# Summary of computed mean nearest-neighbour distance and surface energy for films with (100) faces

Listed below are the mean nearest-neighbour distance and surface energy of 11 films with (100) faces, each computed at the PBEsol level with the unnamed code.

| crystal | crystal structure | film | mean nearest-neighbour distance (Å) | surface energy (J/m²) |
|---|---|---|---|---|
| KHg2(100) | Imma | 10.2 Å | 3.16 | 0.322 |
| PdSe2(100) | Pa-3 | 9.5 Å | 2.45 | 0.347 |
| ZrTiO4(100) | I-4m2 | 7.8 Å | 1.90 | 0.688 |
| Al5As2P3(100) | Imm2 | 7.9 Å | 2.36 | 0.906 |
| LiSc(100) | P4/nmm | 8.0 Å | 3.04 | 0.945 |
| YNbO4(100) | P2_1 | 10.2 Å | 1.99 | 1.039 |
| Al4CuIr(100) | I422 | 6.0 Å | 2.46 | 1.744 |
| Ca2PtO4(100) | Pbam | 14.3 Å | 2.09 | 1.875 |
| V2CoRuGe2(100) | Pmn2_1 | 7.6 Å | 2.30 | 2.049 |
| V2In(100) | I4/mmm | 7.9 Å | 2.52 | 2.328 |
| TiTa2Si2(100) | P4/mbm | 6.6 Å | 2.51 | 3.092 |

Within this table, the mean nearest-neighbour distance could not be predicted from the surface energy. The surface energy ranged from 0.322 J/m² for KHg2(100) to 3.092 J/m² for TiTa2Si2(100).